Comparing maximum shift of a host atom, defect formation energy and outward shift of the neighbours across point defects in crystals that contain tungsten

This table lists the maximum shift of a host atom, defect formation energy and outward shift of the neighbours of 15 point defects in crystals that contain tungsten. The values were calculated with PET-OMat-S+D3(BJ) in UPET 0.3.1.

```json
[
  {"crystal": "W4Se7S", "crystal structure": "P3m1", "defect": "W vacancy (site 3 of 4), cell of 35 atoms", "max. shift of a host atom (Å)": 0.17, "defect formation energy (eV)": 4.76, "mean outward shift of neighbours (Å)": -0.01},
  {"crystal": "W2TeSe3", "crystal structure": "P3m1", "defect": "Se-on-W antisite (next to 6 Se), cell of 24 atoms", "max. shift of a host atom (Å)": 0.17, "defect formation energy (eV)": 3.92, "mean outward shift of neighbours (Å)": 0.11},
  {"crystal": "W3MoSe8", "crystal structure": "P-6m2", "defect": "Se-on-W antisite (site 1 of 2), cell of 36 atoms", "max. shift of a host atom (Å)": 0.15, "defect formation energy (eV)": 4.23, "mean outward shift of neighbours (Å)": 0.12},
  {"crystal": "W2Mo2Se7S", "crystal structure": "P3m1", "defect": "Se-on-W antisite (next to 6 Se), cell of 36 atoms", "max. shift of a host atom (Å)": 0.15, "defect formation energy (eV)": 4.33, "mean outward shift of neighbours (Å)": 0.11},
  {"crystal": "WMo3Se2S6", "crystal structure": "P3m1", "defect": "Mo vacancy (site 3 of 3), cell of 35 atoms", "max. shift of a host atom (Å)": 0.15, "defect formation energy (eV)": 5.37, "mean outward shift of neighbours (Å)": -0.05},
  {"crystal": "WMoS4", "crystal structure": "R3m", "defect": "S-on-W antisite, cell of 24 atoms", "max. shift of a host atom (Å)": 0.12, "defect formation energy (eV)": 6.02, "mean outward shift of neighbours (Å)": 0.05},
  {"crystal": "W2MoTeS5", "crystal structure": "Cm", "defect": "S vacancy (site 1 of 5), cell of 26 atoms", "max. shift of a host atom (Å)": 0.08, "defect formation energy (eV)": 3.34, "mean outward shift of neighbours (Å)": 0.00},
  {"crystal": "W3MoSe7S", "crystal structure": "P3m1", "defect": "W vacancy (site 2 of 3), cell of 35 atoms", "max. shift of a host atom (Å)": 0.08, "defect formation energy (eV)": 4.28, "mean outward shift of neighbours (Å)": -0.07},
  {"crystal": "W3MoSe4S4", "crystal structure": "Pmm2", "defect": "W vacancy (site 1 of 3), cell of 23 atoms", "max. shift of a host atom (Å)": 0.07, "defect formation energy (eV)": 6.08, "mean outward shift of neighbours (Å)": -0.01},
  {"crystal": "W2Se3S", "crystal structure": "P3m1", "defect": "Se vacancy (site 1 of 3), cell of 23 atoms", "max. shift of a host atom (Å)": 0.06, "defect formation energy (eV)": 3.28, "mean outward shift of neighbours (Å)": -0.06},
  {"crystal": "W2SeS3", "crystal structure": "R3m", "defect": "W vacancy (next to 6 S), cell of 23 atoms", "max. shift of a host atom (Å)": 0.06, "defect formation energy (eV)": 6.17, "mean outward shift of neighbours (Å)": -0.02},
  {"crystal": "W2Mo2Se3S5", "crystal structure": "P3m1", "defect": "S vacancy (site 5 of 5), cell of 35 atoms", "max. shift of a host atom (Å)": 0.05, "defect formation energy (eV)": 3.69, "mean outward shift of neighbours (Å)": -0.01},
  {"crystal": "W5Se4S6", "crystal structure": "Cm", "defect": "Se-on-S antisite (site 4 of 6), cell of 30 atoms", "max. shift of a host atom (Å)": 0.03, "defect formation energy (eV)": 0.61, "mean outward shift of neighbours (Å)": 0.02},
  {"crystal": "W4SeS7", "crystal structure": "Pm", "defect": "Se-on-S antisite (site 5 of 7), cell of 24 atoms", "max. shift of a host atom (Å)": 0.02, "defect formation energy (eV)": 0.63, "mean outward shift of neighbours (Å)": 0.02},
  {"crystal": "WMo3S8", "crystal structure": "Pmm2", "defect": "W-on-Mo antisite (site 3 of 3), cell of 24 atoms", "max. shift of a host atom (Å)": 0.00, "defect formation energy (eV)": 0.18, "mean outward shift of neighbours (Å)": 0.00}
]
```

The Se-on-W antisite in W3MoSe8 has an outward shift of the neighbours of 0.12 Å. This is the largest outward shift of the neighbours in the table. The W vacancy in W3MoSe7S has the smallest outward shift of the neighbours, at -0.07 Å. I could not find a clear trend between the maximum shift of a host atom and the outward shift of the neighbours in this table.

Every defect in this list is neutral. Atoms are exchanged with the pure elements to form it, and the energies are given on that basis.